Calculated minimum direct gaps of crystals that contain scandium

Calculations were carried out with SIESTA at the WC level for 11 crystals that contain scandium. The minimum direct gaps obtained are listed below. Structural relaxation had been performed with r2SCAN before the calculations reported here. Unlike the other quantities, the mean atomic mass follows from the composition alone and was not obtained from the calculations.

| crystal | mean atomic mass (u) | minimum direct gap (eV) |
|---|---|---|
| Sc4HfSi2GeO14 (Cm) | 32.3 | 4.3 |
| Sc2PbB2O7 (R32) | 35.9 | 4.2 |
| ScTaO4 (P2/c) | 48.3 | 4.0 |
| YScO3 (R-3c) | 36.4 | 3.7 |
| YScO3 (I4/mcm) | 36.4 | 3.0 |
| YScO3 (cubic perovskite) | 36.4 | 2.4 |
| ScBiO3 (R-3c) | 60.4 | 2.0 |
| Sc2Al3InN6 (P-3m1) | 30.8 | 1.9 |
| ScGaN2 (C2/m) | 35.7 | 1.3 |
| Sc2GaInN4 (Cmmm) | 41.3 | 0.5 |
| Y2Sc3AlN6 (Cm) | 35.3 | 0.4 |

The mean atomic mass and the minimum direct gap appear to be unrelated within this set.